**Crystals of space group P-6m2: volume per atom and net spin moment per atom**

Below are the volume per atom and net spin moment per atom of 9 crystals of space group P-6m2, as calculated using PBE in VASP.

| crystal | volume per atom (Å³) | net moment per atom (μB) |
|---|---|---|
| TaCoN2 | 10.2 | 0.629 |
| Mn2BiBr | 25.0 | 0.000 |
| FeCo2 | 11.1 | 1.875 |
| V4Cu9Ru3 | 13.1 | 0.247 |
| FeCo3 | 11.1 | 1.806 |
| Ti6CrAlC4 | 12.5 | 0.179 |
| Ti3GaNi12 | 11.6 | 0.000 |
| ScCo3Rh3Ge4 | 14.3 | 0.000 |
| LaCo3Rh3Sn4 | 18.0 | 0.000 |

There is a general tendency for the volume per atom to be smaller where the net spin moment per atom is larger. This does not hold for every pair. V4Cu9Ru3 has the larger net spin moment per atom (0.247 μB against 0.000 μB for Ti3GaNi12), yet its volume per atom is larger: 13.1 Å³ against 11.6 Å³. For the 5 entries that contain cobalt, the mean net spin moment per atom is 0.862 μB. The remaining entries have a mean of 0.106 μB.